# Crystals that contain aluminium: formation energy and band gap

The table lists the formation energy and band gap of 12 crystals that contain aluminium, calculated with MS0 in VASP 6.6.1.

| crystal | structure | formation energy (eV/atom) | band gap (eV) |
|---|---|---|---|
| Al3AsP2 | Imm2 | -0.75 | 2.0 |
| Al2CuIr | Cmme | -0.72 | 0.0 |
| TaNbAl10Pt4 | Cmmm | -0.69 | 0.0 |
| Al2AgAsSe2 | I-4m2 | -0.64 | 1.4 |
| AlSe | I4/mmm | -0.62 | 0.7 |
| Al2CuRu | Cmme | -0.56 | 0.0 |
| Al3SbAsP | Imm2 | -0.52 | 1.6 |
| Al2CoCu | Cmme | -0.43 | 0.0 |
| Al4GeSb2Te | I-42m | -0.27 | 1.5 |
| Al4In2Sb4AsP | Cm | -0.24 | 0.2 |
| Al2Ga2GeSb2Te | C2 | -0.21 | 1.0 |
| AlB2SbP2 | P3m1 | -0.10 | 0.9 |

The formation energy and the band gap show no clear relation in this table. AlB2SbP2 has the highest formation energy, at -0.10 eV/atom. Al3AsP2 has the lowest, at -0.75 eV/atom.